The table below gives the mean nearest-neighbour distance and surface energy of 10 films with (10-10) faces, calculated with PET-MAD-S 1.6 in UPET 0.3.1.

| crystal | crystal structure | film | mean nearest-neighbour distance (Å) | surface energy (J/m²) |
|---|---|---|---|---|
| GaCuO2(10-10) | P6_3/mmc | 10.2 Å | 1.87 | 0.87 |
| WB2(10-10) | P6_3/mmc | 7.6 Å | 1.88 | 3.61 |
| HfTi2N3(10-10) | P-3m1 | 10.6 Å | 2.05 | 2.80 |
| ZrTaB2(10-10) | R-3m | 4.8 Å | 2.09 | 2.72 |
| InN(10-10) | wurtzite | 9.3 Å | 2.09 | 1.39 |
| AlW2N(10-10) | P6_3/mmc | 4.9 Å | 2.22 | 2.20 |
| MgZnSe2(10-10) | P6_3mc | 3.6 Å | 2.40 | 0.36 |
| ZnTe(10-10) | wurtzite | 3.8 Å | 2.58 | 0.27 |
| PbSnS2(10-10) | R-3m | 5.9 Å | 2.64 | 0.30 |
| Sn2PbS3(10-10) | P-3m1 | 10.8 Å | 2.67 | 0.27 |

In the table, Sn2PbS3(10-10) has the largest mean nearest-neighbour distance and GaCuO2(10-10) the smallest mean nearest-neighbour distance, with values of 2.67 Å and 1.87 Å respectively. Crystals with a higher surface energy tend, on the whole, to have a smaller mean nearest-neighbour distance. For ZrTaB2(10-10) and GaCuO2(10-10) the tendency is reversed. The surface energy is 2.72 J/m² for ZrTaB2(10-10) and 0.87 J/m² for GaCuO2(10-10), while the mean nearest-neighbour distance is 2.09 Å and 1.87 Å, so that the mean nearest-neighbour distance of ZrTaB2(10-10) is larger despite its higher surface energy.